### Calculated mean nearest-neighbour distance and work function of films with (100) faces that contain phosphorus

We calculated the mean nearest-neighbour distance and work function of 14 films with (100) faces that contain phosphorus with PBEsol. The runs were done in Quantum ESPRESSO 7.5. The table shows the results.

| crystal | crystal structure | film | mean nearest-neighbour distance (Å) | work function (eV) |
|---|---|---|---|---|
| Co3BP2(100) | – | 8 Å, B at the surface | 2.100 | 5.19 |
| WP2(100) | C2/m | 3.7 Å | 2.421 | 4.72 |
| Ba2Sr2P2O(100) | I4/mmm | 7.2 Å | 2.765 | 2.68 |
| NbAsP(100) | – | 8 Å, As at the surface | 2.423 | 3.82 |
| Nb2SbAsP2(100) | – | 8 Å, Sb at the surface | 2.474 | 3.93 |
| Ta2AsP(100) | Imm2 | 5.0 Å | 2.475 | 4.74 |
| TaNbAsP(100) | Imm2 | 8.4 Å | 2.481 | 4.79 |
| SrSnP(100) | P4/nmm | 8.6 Å | 2.622 | 3.43 |
| NbP2(100) | C2/m | 7.7 Å | 2.382 | 3.83 |
| Hf4P4C(100) | I4/mmm | 6.8 Å | 2.387 | 4.22 |
| Sb2PClO(100) | P4/nmm | 5.8 Å | 2.413 | 4.36 |
| Ca2SiGeB2P2(100) | – | 8 Å, Si at the surface | 2.176 | 3.79 |
| Ca2GePbB2P2(100) | – | 8 Å, Pb at the surface | 2.214 | 3.65 |
| MgCuP(100) | Pnma | 9.7 Å | 2.413 | 2.78 |

The work function is largest for Co3BP2(100) (5.19 eV) and smallest for Ba2Sr2P2O(100) (2.68 eV). The mean nearest-neighbour distance varies without a clear pattern as the work function changes.